The formation energy and Poisson's ratio of crystals of space group Cm that contain oxygen

This table covers 6 crystals of space group Cm that contain oxygen. For each, the formation energy and Poisson's ratio were computed with MACE-MPA-0. MACE 0.3.16 was used.

```
crystal	formation energy (eV/atom)	Poisson's ratio
Mg2CdCu3O6	-1.34	0.3974
Mg3ZnCd2O6	-2.01	0.3569
NbGa2SbO8	-2.04	0.3384
Zn2Al3GaO8	-2.41	0.3343
Lu2NbAlO7	-3.37	0.3230
GdGa2InO6	-2.24	0.3183
```

At the top of the range in formation energy stands Mg2CdCu3O6, with -1.34 eV/atom. At the bottom stands Lu2NbAlO7, with -3.37 eV/atom. On the whole, the formation energy is higher in crystals whose Poisson's ratio is higher. The trend is not without exceptions. One exception is Zn2Al3GaO8 compared with GdGa2InO6: Zn2Al3GaO8 has the higher Poisson's ratio of the two (0.3343 against 0.3183), yet its formation energy is lower (-2.41 eV/atom against -2.24 eV/atom).